## Record of density, volume per atom and formation energy for crystals of space group Cm that contain antimony

For 20 crystals of space group Cm that contain antimony, the density, volume per atom and formation energy were calculated with PBE using VASP. The results are tabulated below. Mean atomic masses were taken from the formulas, not from the calculations.

\begin{tabular}{lrrrr}
\hline
crystal & mean atomic mass (u) & density (g/cm³) & volume per atom (Å³) & formation energy (eV/atom) \\
\hline
Cs4Sb3As3 & 112 & 3.933 & 47.35 & -0.42 \\
AlIn6Sb7 & 112 & 5.238 & 35.51 & -0.13 \\
K8Ag2Au2BiSb3 & 94 & 4.383 & 35.44 & -0.45 \\
Al2GaIn2Sb5 & 96 & 4.913 & 32.52 & -0.14 \\
Al2In3Sb4As & 96 & 4.938 & 32.30 & -0.15 \\
ScAl2GaSb4 & 82 & 4.279 & 31.80 & -0.19 \\
In2SbP & 96 & 5.102 & 31.11 & -0.14 \\
Ge2Sb2Te4S & 103 & 5.553 & 30.94 & -0.07 \\
Al2In4Sb3As3 & 92 & 4.986 & 30.62 & -0.19 \\
AlGa3Sb4 & 90 & 4.990 & 30.08 & -0.16 \\
AlIn2SbAs2 & 88 & 4.958 & 29.48 & -0.24 \\
Sn2Sb2Se5 & 97 & 5.496 & 29.40 & -0.31 \\
Ga2In2SbAs3 & 89 & 5.282 & 28.12 & -0.22 \\
Al2Ga2InSb2As3 & 78 & 4.740 & 27.21 & -0.27 \\
AlGa4Sb2As3 & 77 & 4.927 & 26.09 & -0.27 \\
Ge2Sb2Se2S3 & 71 & 4.603 & 25.77 & -0.21 \\
AlGa4Sb2As2P & 73 & 4.772 & 25.41 & -0.28 \\
AlGa4Sb2P3 & 64 & 4.422 & 24.12 & -0.30 \\
Al12SbAs8P3 & 47 & 3.377 & 23.32 & -0.48 \\
Al6Ga2SbP7 & 40 & 3.036 & 21.88 & -0.48 \\
\hline
\end{tabular}

A higher formation energy tended to go with a higher density in this table. Al2GaIn2Sb5 and Sn2Sb2Se5 were one exception. Although Al2GaIn2Sb5 had the higher formation energy (-0.14 eV/atom, against -0.31 eV/atom for Sn2Sb2Se5), its density of 4.913 g/cm³ was lower than the 5.496 g/cm³ of Sn2Sb2Se5.

The density ranged from 3.036 g/cm³ for Al6Ga2SbP7 up to 5.553 g/cm³ for Ge2Sb2Te4S. Averaged over the 5 crystals that contain phosphorus, the density was 4.142 g/cm³, against 4.881 g/cm³ for the rest.